**Computed minimum direct gaps for crystals of three elements**

For this table we took 9 crystals of three elements and ran PBEsol0 calculations in VASP to get their minimum direct gaps. Before any of this, the crystal structures had been relaxed with PBE. Unlike the other columns, the mean atomic mass needed no calculation, since the formula fixed it.

| crystal | minimum direct gap (eV) | mean atomic mass (u) |
|---|---|---|
| SiCO4 (C2) | 8.815 | 17 |
| Ta3VO10 (Amm2) | 3.983 | 54 |
| ScInN2 (Cm) | 3.085 | 47 |
| CsCu2Cl3 (Cmcm) | 4.318 | 61 |
| Sc3InN4 (Pmmm) | 2.477 | 38 |
| Ta3NbO10 (Amm2) | 4.801 | 57 |
| CsPbBr3 (cubic perovskite) | 3.146 | 116 |
| CsCu2Br3 (Cmcm) | 3.683 | 83 |
| Sc2GaN3 (P3m1) | 3.932 | 34 |

The mean atomic masses and minimum direct gaps in the table did not line up in any clear way. We grouped together the 3 crystals that contain oxygen. Their minimum direct gap averaged 5.866 eV, while the other crystals averaged 3.440 eV.